Table 1 gives calculated values of minimum direct gap, density and volume per atom for 13 crystals with the rock-salt structure. The calculations used rev-vdW-DF2 and were run in VASP. The mean atomic mass is included for reference. It is obtained from the formula rather than computed.

| crystal | minimum direct gap (eV) | density (g/cm³) | volume per atom (Å³) | mean atomic mass (u) |
|---|---|---|---|---|
| PbTe | 0.77 | 8.040 | 34.57 | 167.40 |
| TlI | 1.96 | 6.459 | 42.58 | 165.64 |
| PbSe | 0.34 | 8.095 | 29.35 | 143.09 |
| BaTe | 1.90 | 5.138 | 42.81 | 132.47 |
| PbS | 0.39 | 7.492 | 26.52 | 119.63 |
| BaSe | 2.11 | 5.000 | 35.92 | 108.15 |
| BaS | 2.22 | 4.343 | 32.38 | 84.70 |
| CaTe | 2.57 | 4.373 | 31.83 | 83.84 |
| SrS | 2.86 | 3.657 | 27.17 | 59.84 |
| ZnO | 2.12 | 6.764 | 9.99 | 40.69 |
| MgS | 3.75 | 2.666 | 17.56 | 28.18 |
| BN | 5.82 | 3.841 | 5.36 | 12.41 |
| LiH | 3.11 | 0.825 | 8.00 | 3.97 |

- BaTe shows the largest volume per atom in the table, with 42.81 Å³. BN lies at the other end, with 5.36 Å³.
- In most cases, a larger volume per atom goes with a higher mean atomic mass.
- The trend does not hold for BaTe relative to PbTe. The volume per atom is larger for BaTe (42.81 Å³) than for PbTe (34.57 Å³). The mean atomic mass of BaTe (132.47 u) is nonetheless lower than that of PbTe (167.40 u).
- The comparison of BaSe with PbSe gives a further counterexample. Although BaSe has a larger volume per atom than PbSe (35.92 Å³ against 29.35 Å³), its mean atomic mass is lower (108.15 u against 143.09 u).